## A table of minimum direct gap, electron affinity and ionisation energy for films with (11-20) faces that contain arsenic

The table below lists the minimum direct gap, electron affinity and ionisation energy of 12 films with (11-20) faces that contain arsenic, all calculated with PBE in GPAW. Before these calculations, the structures had been relaxed with another method, PBEsol.

| crystal | crystal structure | film | minimum direct gap (eV) | electron affinity (eV) | ionisation energy (eV) |
|---|---|---|---|---|---|
| AlIn2As3(11-20) | P3m1 | 4.2 Å | 1.90 | 3.4 | 5.14 |
| Ga2InSb2As(11-20) | P3m1 | 4.3 Å | 1.51 | 3.5 | 4.77 |
| Al2BiAs(11-20) | P3m1 | 8.5 Å | 1.15 | 3.5 | 4.56 |
| AlIn2Sb2As(11-20) | P3m1 | 8.9 Å | 1.04 | 3.7 | 4.62 |
| Ga2In2Sb3As(11-20) | – | 9 Å, As at the surface | 1.09 | 3.8 | 4.88 |
| Ga2AsP(11-20) | P3m1 | 9.8 Å | 1.57 | 3.8 | 5.24 |
| Al2GaAs2P(11-20) | P3m1 | 7.9 Å | 1.42 | 4.2 | 5.34 |
| Mg5Si5As8P2(11-20) | – | 10 Å, P at the surface | 0.47 | 4.2 | 4.72 |
| GaInAsN(11-20) | P3m1 | 7.5 Å | 0.62 | 4.4 | 5.06 |
| BeGeAs2(11-20) | P3m1 | 9.5 Å | 0.71 | 4.5 | 4.95 |
| Al2SbAs(11-20) | R3m | 10.5 Å | 0.96 | 4.5 | 4.97 |
| Al2InAs3(11-20) | P3m1 | 6.2 Å | 0.54 | 4.8 | 5.21 |

Of all the crystals in the table, Al2InAs3(11-20) has the largest electron affinity, at 4.8 eV, and AlIn2As3(11-20) the smallest electron affinity, at 3.4 eV. The electron affinity runs against the minimum direct gap here. In most pairs of crystals, the one with the larger minimum direct gap has the smaller electron affinity. Not every pair follows this pattern. Compare Ga2AsP(11-20) and Al2BiAs(11-20): Ga2AsP(11-20) has the larger minimum direct gap, 1.57 eV to 1.15 eV, and still its electron affinity, 3.8 eV, is larger than the 3.5 eV of Al2BiAs(11-20).